Band gaps in a set of crystals that contain germanium

We calculated the band gaps of 13 crystals that contain germanium with HSE06 in VASP, and the table collects the results. Before these calculations, the crystal structures had been relaxed with LDA. The formula alone fixes the mean atomic mass, so this column is not a calculated result.

| crystal | structure | mean atomic mass (u) | band gap (eV) |
|---|---|---|---|
| SiGeO4 | Pmma | 27.5 | 6.2 |
| SiGeN2O | Cc | 28.9 | 5.7 |
| Ge2SiN4 | Pm | 32.8 | 4.7 |
| GeO2 | P4_2/mnm | 34.9 | 3.9 |
| Ge2N2O | Cmc2_1 | 37.9 | 4.7 |
| SiGeSn2O8 | Immm | 38.8 | 3.7 |
| Si3Ge | C2/m | 39.2 | 1.1 |
| ZnGeN2 | Pna2_1 | 41.5 | 3.4 |
| In2Ge2O7 | C2/m | 44.3 | 4.1 |
| Si2Ge2SnC | P3m1 | 55.4 | 0.2 |
| SiGe3 | R3m | 61.5 | 1.0 |
| Ga4Ge | R-3m | 70.3 | 0.5 |
| Hf5GeN8 | I-4 | 76.9 | 2.5 |

SiGeO4 has the largest band gap in the table, 6.2 eV, and Si2Ge2SnC the smallest, 0.2 eV. The band gap and the mean atomic mass tend to move in opposite directions: a larger band gap usually means a lower mean atomic mass.

The tendency does not hold for Hf5GeN8 and Si2Ge2SnC. Although Hf5GeN8 has the larger band gap, 2.5 eV compared with 0.2 eV, its mean atomic mass of 76.9 u is higher than the 55.4 u of Si2Ge2SnC. In2Ge2O7 and SiGeSn2O8 form a further exception: In2Ge2O7 has the larger band gap (4.1 eV against 3.7 eV), yet its mean atomic mass of 44.3 u is higher than the 38.8 u of SiGeSn2O8. Averaged over the 6 crystals that contain oxygen, the band gap is 4.7 eV. For the remaining crystals the mean is 1.9 eV.